# Substitution energy, distance to the site's neighbours and change in volume per atom of point defects in crystals that contain aluminium

Here we give calculated substitution energy, distance to the site's neighbours and change in volume per atom for 8 point defects in crystals that contain aluminium. All values come from PBE runs in the unnamed code.

| crystal | crystal structure | defect | substitution energy (eV) | mean distance to neighbours (Å) | change in volume (%) |
|---|---|---|---|---|---|
| Al2Ga2InSb5 | R3m | Ge-doped, cell of 40 atoms | 0.645 | 2.52 | −1.232 |
| Mg5Al3 | Amm2 | Zn-doped, cell of 64 atoms | −0.084 | 3.04 | −0.132 |
| Be2Al3GaO8 | Pm | Si-doped, cell of 42 atoms | 2.623 | 1.65 | −0.087 |
| AlPt | P2_13 | Zn-doped, cell of 32 atoms | 1.223 | 2.67 | 0.136 |
| Zn2Al5 | C2/m | Ga-doped, cell of 35 atoms | 0.047 | 2.87 | 0.430 |
| AlGa2N3 | R3 | Ge-doped, cell of 48 atoms | 2.460 | 1.93 | 0.861 |
| LiAl | Fd-3m | In-doped, cell of 32 atoms | 1.231 | 2.84 | 3.022 |
| ScAlGa2N4 | P-42m | Sn-doped, cell of 32 atoms | 4.281 | 2.14 | 3.390 |

On the whole, entries whose substitution energy is higher show a smaller distance to the site's neighbours. Despite a substitution energy of 1.231 eV, higher than the 0.645 eV of Ge-doped Al2Ga2InSb5, In-doped LiAl has a distance to the site's neighbours of 2.84 Å, which is larger than the 2.52 Å of Ge-doped Al2Ga2InSb5. For the 4 crystals that contain gallium, the mean substitution energy is 2.502 eV, compared with 0.604 eV for all other entries. Of all entries, Sn-doped ScAlGa2N4 has the highest substitution energy, at 4.281 eV, and Zn-doped Mg5Al3 the lowest, at −0.084 eV.

For the defect energies, atoms are exchanged with the pure elements, and every defect is neutral.